We start from a table of 10 films that contain hafnium. For each one it gives the ionisation energy, band gap and electron affinity, as calculated with r2SCAN in the unnamed plane-wave code. The crystal structures used here had been relaxed beforehand with PBEsol.

| crystal | crystal structure | film | ionisation energy (eV) | band gap (eV) | electron affinity (eV) |
|---|---|---|---|---|---|
| Hf2VSi3C6(11-20) | – | 10 Å, V at the surface | 4.746 | 0.56 | 4.2 |
| HfVO4(100) | P2_1 | 4.8 Å | 5.718 | 0.79 | 4.9 |
| HfSiC2(11-20) | – | 10 Å, Hf at the surface | 3.794 | 1.03 | 2.8 |
| HfSe2(001) | P2_1/c | 12.9 Å | 5.566 | 1.24 | 4.3 |
| Hf2SeO3(001) | – | 10 Å, Se at the surface | 6.924 | 2.64 | 4.3 |
| HfTiO4(001) | P2/c | 7.6 Å | 6.315 | 2.77 | 3.5 |
| HfSiO4(100) | Pmn2_1 | 4.5 Å | 6.716 | 3.50 | 3.2 |
| HfGeO4(101) | I4_1/a | 8.8 Å | 6.528 | 3.97 | 2.6 |
| HfO2(001) | – | 10 Å, O at the surface | 7.582 | 4.18 | 3.4 |
| Sr2ZrHfO6(100) | I4/m | 11.5 Å | 6.221 | 4.46 | 1.8 |

In this set, no crystal has an ionisation energy above that of HfO2(001) (7.582 eV), and none has one below that of HfSiC2(11-20) (3.794 eV). If we order the crystals by ionisation energy, the band gap mostly increases along the list as well. Not every pair follows this. Although Hf2SeO3(001) has a higher ionisation energy than Sr2ZrHfO6(100) (6.924 eV against 6.221 eV), its band gap is smaller (2.64 eV against 4.46 eV).